Films that contain hydrogen and their minimum direct gap, ionisation energy and surface energy

This table covers 10 films that contain hydrogen. For each, it gives the minimum direct gap, ionisation energy and surface energy. We calculated them with r2SCAN in the unnamed plane-wave code.

| crystal | crystal structure | film | minimum direct gap (eV) | ionisation energy (eV) | surface energy (J/m²) |
|---|---|---|---|---|---|
| CaPbH4(100) | Pmn2_1 | 7.2 Å | 2.01 | 4.7 | 0.3 |
| InHO2(100) | Pmn2_1 | 11.7 Å | 2.16 | 6.5 | 1.4 |
| LaHS(100) | P4/nmm | 16.3 Å | 0.86 | 3.9 | 1.0 |
| Li2HCl(11-20) | R-3m | 15.0 Å | 4.42 | 5.8 | 0.3 |
| LaH3(110) | Fm-3m | 7.8 Å | 1.49 | 3.1 | 0.8 |
| H4NF(10-10) | P6_3mc | 11.3 Å | 6.47 | 7.1 | 0.2 |
| LiH(110) | rock salt | 11.4 Å | 3.69 | 4.6 | 0.8 |
| BaH2(010) | Pnma | 4.1 Å | 3.25 | 4.5 | 0.5 |
| HC2N3(110) | Cmc2_1 | 11.6 Å | 3.70 | 6.8 | 0.3 |
| SrCdSnH2(11-20) | P3m1 | 11.9 Å | 0.88 | 4.3 | 0.6 |

The smallest minimum direct gap belongs to LaHS(100) (0.86 eV). The largest belongs to H4NF(10-10) (6.47 eV). There is a trend between the minimum direct gap and the ionisation energy. Crystals with a larger minimum direct gap mostly show a higher ionisation energy. An exception is LiH(110). Its minimum direct gap of 3.69 eV is larger than the 2.16 eV of InHO2(100). Its ionisation energy of 4.6 eV is lower than the 6.5 eV of InHO2(100).